Crystals of two elements compared by density of states near the Fermi level and Fermi velocity

Using Quantum ESPRESSO 7.5 at the PBEsol level, we computed the density of states near the Fermi level and Fermi velocity of 12 crystals of two elements. The table collects these results. We did not relax the structures again, since they had already been relaxed with PBE.

```
crystal             DOS within 0.2 eV of the Fermi level (states/eV per atom)  mean Fermi velocity (×10⁵ m/s)
IrRu2 (Immm)                                                             1.00                            5.63
IrRu (R-3m)                                                              0.94                            6.86
Ir2Ru (CdI2 type)                                                        0.92                            6.30
TaW (P4/nmm)                                                             0.64                            6.79
FeNi (P4/mmm)                                                            0.63                            4.64
SiPb (rock salt)                                                         0.59                           13.33
CdSb (wurtzite)                                                          0.52                            7.12
RhGe (zinc blende)                                                       0.41                            8.10
ZrN (rock salt)                                                          0.34                           10.12
NbN (wurtzite)                                                           0.30                            3.27
TiRu (CsCl type)                                                         0.25                            7.10
Ta2C (CdI2 type)                                                         0.24                            4.03
```

Knowing the Fermi velocity of a crystal here tells us little about its density of states near the Fermi level. No crystal in the table exceeds SiPb in Fermi velocity (13.33 ×10⁵ m/s), and none falls below NbN (3.27 ×10⁵ m/s).